Films with (010) faces: density of states near the Fermi level and surface energy

For 15 films with (010) faces, we calculated the density of states near the Fermi level and surface energy with r2SCAN, using GPAW 26.7.0. The results are collected in the table below.

```
crystal	crystal structure	film	DOS within 0.2 eV of the Fermi level (states/eV per atom)	surface energy (J/m²)
Hf2NbVN4(010)	Cm	7.8 Å	0.392	2.691
VWSi4(010)	Cmmm	15.6 Å	0.485	2.409
CoPtSiGe(010)	Pmc2_1	6.0 Å	0.537	1.909
TiSiGe(010)	Fdd2	10.8 Å	0.631	1.839
NiPdSi2(010)	Pmn2_1	16.1 Å	0.370	1.774
NiSi(010)	Pmmn	9.8 Å	0.336	1.770
ZrTiSi4(010)	P-1	5.0 Å	0.407	1.563
HfTiN2(010)	Pmmn	6.6 Å	0.355	1.556
MoP2(010)	Cmc2_1	5.6 Å	0.498	1.349
ZrGa2(010)	Cmmm	6.4 Å	0.331	1.248
TiSi(010)	Cmmm	8.3 Å	0.751	1.182
PdSn(010)	Pnma	7.9 Å	0.392	1.109
Ag3O4(010)	P2_1/c	13.8 Å	0.516	1.104
TaNb3O8(010)	Cmmm	10.4 Å	0.403	1.059
Cu2GeSe3(010)	Imm2	17.5 Å	0.113	0.324
```

The highest density of states near the Fermi level belongs to TiSi(010), at 0.751 states/eV per atom. The lowest belongs to Cu2GeSe3(010), at 0.113 states/eV per atom. The surface energy does not follow the density of states near the Fermi level in any clear way in this set. Averaged over the 4 crystals that contain titanium, the density of states near the Fermi level is 0.536 states/eV per atom. For the rest it is 0.398 states/eV per atom.